# Computed Poisson's ratio, band gap and shear modulus for a set of crystals that contain cadmium

This table gathers calculated values of the Poisson's ratio, band gap and shear modulus for 14 crystals that contain cadmium. All of them come from r2SCAN calculations run in the unnamed code.

| crystal | structure | Poisson's ratio | band gap (eV) | shear modulus (GPa) |
|---|---|---|---|---|
| MgIn4CdO8 | F-43m | 0.33 | 2.04 | 54.7 |
| Cd3Ni | Cu3Au type | 0.36 | 0.00 | 28.7 |
| CdAg2SnTe3S | Cc | 0.36 | 0.18 | 13.2 |
| CdPb5S6 | C2/m | 0.29 | 1.13 | 27.6 |
| In2Cd | antifluorite | 0.43 | 0.00 | 6.2 |
| BaCd2Sb2 | P-3m1 | 0.29 | 0.22 | 19.6 |
| ZnCd3Se4 | P-43m | 0.35 | 1.18 | 17.9 |
| Cd3PbTe4 | Pm-3m | 0.29 | 0.00 | 24.3 |
| Zn3CdO4 | P-43m | 0.39 | 0.74 | 31.5 |
| Cd2HgSe2S | P3m1 | 0.37 | 0.18 | 15.1 |
| MgCdTe2 | P-4m2 | 0.34 | 2.00 | 13.8 |
| ZnCd3Te2Se2 | Cmm2 | 0.34 | 0.99 | 16.8 |
| ZnCdSb4 | F222 | 0.28 | 0.18 | 19.0 |
| YCd4PO4 | P4/mmm | 0.32 | 0.43 | 40.1 |

In this table, band gap and shear modulus show no clear relation to each other.